### Calculated longitudinal speed of sound, Young's modulus and density of crystals of space group Fm-3m

This table lists the longitudinal speed of sound, Young's modulus and density of 9 crystals of space group Fm-3m. All values were calculated with PET-MAD-S 1.6 in UPET.

| crystal | longitudinal speed of sound (km/s) | Young's modulus (GPa) | density (g/cm³) |
|---|---|---|---|
| Ba2SrSO6 | 6.04 | 176.8 | 6.0 |
| Mg2CuAuF6 | 4.99 | 102.7 | 5.9 |
| BaSrTi2O6 | 7.60 | 280.6 | 5.6 |
| TaNb3 | 3.58 | 48.5 | 10.5 |
| Ta3W | 3.56 | 117.8 | 17.3 |
| Cs2NaYCl6 | 3.45 | 31.4 | 3.2 |
| Ba2TaBiO6 | 5.17 | 159.3 | 8.0 |
| Cs2WCl6 | 2.38 | 19.2 | 4.1 |
| Cs2NaScCl6 | 3.69 | 37.0 | 3.1 |

Of the crystals listed, BaSrTi2O6 has the highest Young's modulus (280.6 GPa) and Cs2WCl6 the lowest (19.2 GPa). As a rule, the Young's modulus is higher where the longitudinal speed of sound is higher. This is a tendency, not a strict law. Compare Cs2NaScCl6 with Ta3W. Although Cs2NaScCl6 has the higher longitudinal speed of sound (3.69 km/s, against 3.56 km/s), its Young's modulus of 37.0 GPa is lower than the 117.8 GPa of Ta3W.